Computed density of states near the Fermi level, work function and surface energy for films with (10-10) faces that contain carbon

The table below gives the density of states near the Fermi level, work function and surface energy of 6 films with (10-10) faces that contain carbon. All values were obtained from r2SCAN calculations carried out in the unnamed code.

```
crystal,crystal structure,film,DOS within 0.2 eV of the Fermi level (states/eV per atom),work function (eV),surface energy (J/m²)
Ta2NbC3(10-10),P-3m1,13.7 Å,0.3,4.172,3.39
ZrTa2C3(10-10),P-3m1,8.3 Å,0.3,4.532,3.72
NbC(10-10),NiAs type,8.1 Å,0.4,3.558,2.60
Zr2AlC(10-10),P6_3/mmc,8.5 Å,0.6,3.788,2.22
Re2C(10-10),P6_3/mmc,5.0 Å,0.6,4.732,3.29
V2AlC(10-10),P6_3/mmc,12.5 Å,0.7,3.893,3.28
```

- Crystals with a higher surface energy generally have a larger work function as well.
- Ta2NbC3(10-10) and Re2C(10-10) depart from this pattern: with 3.39 J/m² against 3.29 J/m², Ta2NbC3(10-10) has the higher surface energy, yet its work function of 4.172 eV is smaller than the 4.732 eV found for Re2C(10-10).
- The highest surface energy in the table is that of ZrTa2C3(10-10) (3.72 J/m²), and the lowest is that of Zr2AlC(10-10) (2.22 J/m²).